For 13 point defects in crystals that contain nitrogen I calculated the maximum gap near the Fermi level and distance to the site's neighbours with PBE, using Quantum ESPRESSO, and the following table sets out the results.

| crystal | crystal structure | defect | max. gap near the Fermi level (eV) | mean distance to neighbours (Å) |
|---|---|---|---|---|
| Sc7InN8 | P2/m | 14.3% Zr | 0.3 | 2.264 |
| Lu3Sc2N5 | R-3m | 6.67% O | 0.3 | 2.385 |
| Sc3AlN4 | R-3m | Cd-doped, cell of 32 atoms | 0.5 | 2.297 |
| Al3Ga2InN6 | P3m1 | Sn-doped, cell of 36 atoms | 0.6 | 2.115 |
| Y2GaInN4 | P-42m | Cd-doped, cell of 32 atoms | 0.6 | 2.327 |
| ScAlN2 | P4/mmm | Hf-doped, +2% biaxial strain in the (001) plane, cell of 32 atoms | 0.8 | 2.182 |
| Sc3InN4 | Fmmm | S-doped, cell of 32 atoms | 0.8 | 2.472 |
| NaLiSi2Ge2N6 | Cm | 5.56% C | 2.0 | 1.875 |
| Si3N4 | I-43d | C-doped, cell of 28 atoms | 2.3 | 1.832 |
| Al3InN4 | Pm | Sc-doped, cell of 32 atoms | 2.6 | 2.068 |
| GaAlN2 | P3m1 | B-doped, cell of 36 atoms | 2.8 | 1.663 |
| AlBN2 | – | O-doped, sheet, cell of 32 atoms | 3.1 | 1.703 |
| BN | I-4m2 | O-doped, −2% biaxial strain in the (001) plane, cell of 32 atoms | 3.6 | 1.646 |

If we sort the table by distance to the site's neighbours, O-doped BN comes at one end with 1.646 Å and S-doped Sc3InN4 at the other with 2.472 Å. On the whole, crystals with a larger maximum gap near the Fermi level have a smaller distance to the site's neighbours, though the rule is not strict. Compare S-doped Sc3InN4 and Sc7InN8 with 14.3% Zr. The maximum gap near the Fermi level is 0.8 eV for S-doped Sc3InN4 and 0.3 eV for Sc7InN8 with 14.3% Zr, the distance to the site's neighbours 2.472 Å and 2.264 Å. Here the crystal with the larger maximum gap near the Fermi level has the larger distance to the site's neighbours, contrary to the trend. Of the crystals in the table, 5 contain scandium. Their mean distance to the site's neighbours is 2.320 Å, against 1.904 Å for the remaining ones.